## Band gap, formation energy and static permittivity for crystals of space group Amm2 that contain oxygen

For 16 crystals of space group Amm2 that contain oxygen, the table lists band gap, formation energy and static permittivity as calculated at the PBEsol level in VASP.

| crystal | band gap (eV) | formation energy (eV/atom) | static relative permittivity |
|---|---|---|---|
| Zr3HfO8 | 4.1 | −3.5676 | 52 |
| CsNbO3 | 3.6 | −2.4821 | 8 |
| ZnBe3O4 | 3.5 | −2.3837 | 8 |
| Li2TaNbO6 | 3.4 | −2.5671 | 9 |
| BaSrZr2O6 | 3.2 | −3.3799 | 63 |
| Li4TaAlO6 | 3.1 | −2.5356 | 11 |
| ZnSiO3 | 2.8 | −2.2398 | 6 |
| Sr2HfTiO6 | 2.6 | −3.3662 | 72 |
| NaNbO3 | 2.0 | −2.5933 | 217 |
| Y3BiSeSO4 | 2.0 | −2.6352 | 49 |
| MgV2O6 | 1.9 | −2.4701 | 13 |
| MgTaVO6 | 1.8 | −2.5884 | 8 |
| Mg3CdO4 | 1.7 | −2.2386 | 7 |
| Sr2ScNbO6 | 1.6 | −3.1899 | 58 |
| SnPbSb2Cl2O4 | 1.6 | −1.3590 | 32 |
| Mg2ZnCdO4 | 1.5 | −1.9317 | 8 |

As a rule, a higher formation energy goes with a lower static permittivity here, with some exceptions. SnPbSb2Cl2O4 and CsNbO3 go against this: SnPbSb2Cl2O4 has the higher formation energy of the two (−1.3590 eV/atom against −2.4821 eV/atom), yet its static permittivity is higher (32 against 8). The static permittivity is highest for NaNbO3 and lowest for ZnSiO3. NaNbO3 and Y3BiSeSO4 have nearly the same formation energy (−2.5933 eV/atom and −2.6352 eV/atom) but clearly different static permittivity (217 and 49).